The table lists 17 crystals of space group C2/m together with their bulk modulus, minimum optical phonon frequency and longitudinal speed of sound. All values were calculated with PBEsol in the unnamed code.

| crystal | bulk modulus (GPa) | min. optical phonon at Γ (cm⁻¹) | longitudinal speed of sound (km/s) |
|---|---|---|---|
| LiAsSe2 | 30.0 | 68.3 | 3.4 |
| Pb7Te2S5 | 53.2 | 21.7 | 3.4 |
| SrCaCd4As4 | 54.4 | 47.1 | 4.0 |
| Ta4NbMo | 212.5 | 110.5 | 4.5 |
| TaCu5 | 175.4 | 83.2 | 4.7 |
| Y2Si2S7 | 50.7 | -157.3 | 5.2 |
| Co2CuBiO4 | 161.9 | 48.1 | 5.4 |
| NbW4Mo | 293.5 | 153.0 | 5.5 |
| ZrGeO4 | 141.3 | 86.6 | 6.1 |
| Al2NiRh | 170.9 | 149.8 | 6.1 |
| NbCo4Mo | 241.2 | 123.3 | 6.2 |
| Sr4GeSnO8 | 125.9 | 14.4 | 6.2 |
| MgZn4O5 | 180.2 | 122.2 | 6.7 |
| NbMoSi4 | 199.7 | 196.1 | 8.2 |
| Sc5InN6 | 206.9 | 126.5 | 8.8 |
| Sc4AlGaN6 | 216.9 | 77.9 | 9.2 |
| Sc5AlN6 | 216.7 | 177.9 | 10.0 |

Compare any two crystals in the table. In most cases, the one with the higher bulk modulus also has the higher minimum optical phonon frequency. An exception to the trend: Sc4AlGaN6 has a higher bulk modulus than Al2NiRh (216.9 GPa against 170.9 GPa), but a lower minimum optical phonon frequency (77.9 cm⁻¹ against 149.8 cm⁻¹). Split the table into two groups. The 4 crystals that contain molybdenum have a mean minimum optical phonon frequency of 145.7 cm⁻¹. The others have a mean of 66.6 cm⁻¹. Look at the signs of the phonon frequencies in the table. A negative value marks an imaginary frequency. Such a frequency tells us that this form of the structure is not stable.